Listed below are 12 crystals of space group Ima2 together with their lattice parameter b and Poisson's ratio. The values come from PET-OMAD-S calculations performed in UPET.

\begin{tabular}{lrr}
\hline
crystal & b (Å) & Poisson's ratio \\
\hline
HfTaSi & 6.3057 & 0.2547 \\
GaAlSb2 & 8.6755 & 0.2579 \\
ZnBeTeSe & 7.9140 & 0.2718 \\
GaInSb2 & 8.9493 & 0.2761 \\
HfMoSi & 6.2389 & 0.2789 \\
ZrHfGa & 6.6281 & 0.2848 \\
HfWSi & 6.2208 & 0.2876 \\
In2AsP & 8.4636 & 0.2940 \\
TiSnN2 & 7.9009 & 0.3134 \\
HfSnN2 & 8.0968 & 0.3475 \\
ZrSnN2 & 8.1615 & 0.3480 \\
YAlN2 & 6.8303 & 0.3944 \\
\hline
\end{tabular}

The lattice parameters b and Poisson's ratios listed here do not follow each other in any evident way.